The table covers 6 films with (001) faces. Each row gives surface energy and density of states near the Fermi level as calculated with PBE, using SIESTA.

| crystal | crystal structure | film | surface energy (J/m²) | DOS within 0.2 eV of the Fermi level (states/eV per atom) |
|---|---|---|---|---|
| Al4Ni(001) | I4/m | 9.7 Å | 1.040 | 0.3 |
| ZrN(001) | rock salt | 9.2 Å | 1.522 | 0.4 |
| TaC(001) | rock salt | 13.4 Å | 1.569 | 0.3 |
| Pt2Ir(001) | Immm | 16.7 Å | 2.206 | 1.8 |
| W2Mo(001) | Fmmm | 13.5 Å | 3.333 | 0.7 |
| HfTa2C3(001) | Immm | 4.8 Å | 3.950 | 0.7 |

HfTa2C3(001) has the highest surface energy in the table, 3.950 J/m², and Al4Ni(001) the lowest, 1.040 J/m². On the whole, the surface energy rises with the density of states near the Fermi level: where the density of states near the Fermi level is higher, the surface energy tends to be higher too. Compare Pt2Ir(001) with HfTa2C3(001). The density of states near the Fermi level is 1.8 states/eV per atom for Pt2Ir(001) and 0.7 states/eV per atom for HfTa2C3(001). The surface energy is 2.206 J/m² and 3.950 J/m². So Pt2Ir(001) has the higher density of states near the Fermi level and yet the lower surface energy.